## Surface energy, electron affinity, ionisation energy and band gap for films that contain sulfur

For each of 11 films that contain sulfur, the file records the surface energy, electron affinity, ionisation energy and band gap as calculated with PBE using Quantum ESPRESSO.

\begin{tabular}{lrrrrrr}
\hline
crystal & crystal structure & film & surface energy (J/m²) & electron affinity (eV) & ionisation energy (eV) & band gap (eV) \\
\hline
Mg2SO(110) & P4/mmm & 14.6 Å & -0.1 & 2.66 & 5.8 & 3.11 \\
Cd3TeS2(11-20) & P-3m1 & 4.0 Å & 0.1 & 3.72 & 5.7 & 2.01 \\
Rb2S(111) & antifluorite & 4.5 Å & 0.1 & 1.25 & 2.9 & 1.61 \\
HgS(10-10) & P6\_3mc & 11.0 Å & 0.2 & 5.11 & 5.5 & 0.41 \\
Zn4CdSeS4(11-20) & R3m & 3.9 Å & 0.2 & 3.51 & 6.1 & 2.63 \\
Pb3Se2S(11-20) & P-3m1 & 8.7 Å & 0.2 & 3.47 & 4.7 & 1.26 \\
Mg2TeS(010) & Cm & 4.3 Å & 0.3 & 3.02 & 6.0 & 3.00 \\
Ba4In2Te2S5(100) & P4/mbm & 12.7 Å & 0.4 & 2.85 & 4.9 & 2.06 \\
Zn2CdS3(100) & I-4m2 & 7.9 Å & 0.4 & 4.00 & 6.0 & 1.96 \\
TaInS2O2(100) & Cmmm & 6.8 Å & 0.6 & 6.44 & 7.3 & 0.81 \\
Co2SbAsS2(001) & P2\_1 & 17.2 Å & 0.8 & 4.50 & 4.8 & 0.31 \\
\hline
\end{tabular}

At 3.11 eV, the band gap of Mg2SO(110) is the largest in the table, whereas that of Co2SbAsS2(001), at 0.31 eV, is the smallest. Crystals with a larger band gap generally have a smaller electron affinity, although the pattern is not without exceptions. The trend does not hold for Zn4CdSeS4(11-20) and Rb2S(111). Although Zn4CdSeS4(11-20) has the larger band gap of the two (2.63 eV versus 1.61 eV), its electron affinity of 3.51 eV is larger than that of Rb2S(111) (1.25 eV). The same holds for Cd3TeS2(11-20) compared with Pb3Se2S(11-20): although the band gap of Cd3TeS2(11-20) (2.01 eV) is larger than that of Pb3Se2S(11-20) (1.26 eV), the electron affinity of Cd3TeS2(11-20) is larger, at 3.72 eV against 3.47 eV.